The table lists the formation energy and maximum zone-centre phonon frequency without LO shift of 16 crystals of 5 elements, calculated with r2SCAN in the unnamed plane-wave code.

```
crystal        structure  formation energy (eV/atom)  max. phonon at Γ, no LO shift (cm⁻¹)
ScAlGaBiO6            R3                      -2.540                                 709.2
Sr2Ti2Sb2OF2      I4/mmm                      -2.471                                 471.1
Sr2Cu2SeSF2         P4mm                      -2.287                                 316.8
Ca3LiMgB3N6         R-3m                      -1.242                                1791.0
AlGaCu2Se2O2          C2                      -1.070                                 728.6
AlGaCu2Se2S2          C2                      -0.754                                 417.5
MgCu2SiSe3S           Cm                      -0.693                                 461.6
ZnCu2SiSe2S2          C2                      -0.585                                 478.6
ZnCuAgSnS4           I-4                      -0.539                                 334.7
ZnAg2SiSe2S2          C2                      -0.517                                 491.6
Sr4AlGa3Si4H4       P3m1                      -0.516                                1304.7
MgAu2SiSe3S           Cm                      -0.493                                 437.4
CdCu2SnSe3S           Cm                      -0.474                                 309.6
ZnAu2SiSe2S2          C2                      -0.363                                 455.8
AlGaIn2AsN3           Cm                      -0.316                                 652.0
CuAg2C3S3N3           Cm                       0.169                                2203.4
```

Values of maximum zone-centre phonon frequency without LO shift range from 309.6 cm⁻¹ for CdCu2SnSe3S to 2203.4 cm⁻¹ for CuAg2C3S3N3. In this table the maximum zone-centre phonon frequency without LO shift and the formation energy show no clear relation. Crystals that contain nitrogen (3 in the table) average 1548.8 cm⁻¹ in maximum zone-centre phonon frequency without LO shift, and the rest 532.1 cm⁻¹. Compare Sr2Ti2Sb2OF2 and ZnCu2SiSe2S2: close in maximum zone-centre phonon frequency without LO shift (471.1 cm⁻¹, 478.6 cm⁻¹), they are well apart in formation energy (-2.471 eV/atom, -0.585 eV/atom).

Some of these crystals exist only on paper, and calculations like these do not show which of them can be made.